The table lists density of states near the Fermi level and work function for 9 films that contain platinum. I calculated all values with PBEsol in SIESTA. The structures were relaxed beforehand with PBE.

| crystal | crystal structure | film | DOS within 0.2 eV of the Fermi level (states/eV per atom) | work function (eV) |
|---|---|---|---|---|
| Pt4SiGe(010) | C2/m | 6.0 Å | 0.3 | 4.94 |
| Ni3Pd2PtSi3(010) | Amm2 | 10.6 Å | 0.3 | 4.69 |
| Pt3Te4(10-11) | R-3m | 6.9 Å | 0.4 | 4.74 |
| Pt2SiGe(010) | Pmc2_1 | 12.2 Å | 0.4 | 4.63 |
| PtBiTe(001) | P2_13 | 10.2 Å | 0.5 | 4.29 |
| PdPtSi2(010) | P2_1/m | 3.6 Å | 0.6 | 4.94 |
| HfPtGe2(100) | Pmn2_1 | 7.7 Å | 0.6 | 4.28 |
| PtMo(100) | Pmma | 4.5 Å | 1.3 | 4.86 |
| NiPt(100) | C2/m | 17.4 Å | 1.6 | 5.37 |

Crystals that contain silicon (4 of them) show a mean density of states near the Fermi level of 0.4 states/eV per atom. The others show 0.9 states/eV per atom. Sorting by density of states near the Fermi level gives no clear order in the work function.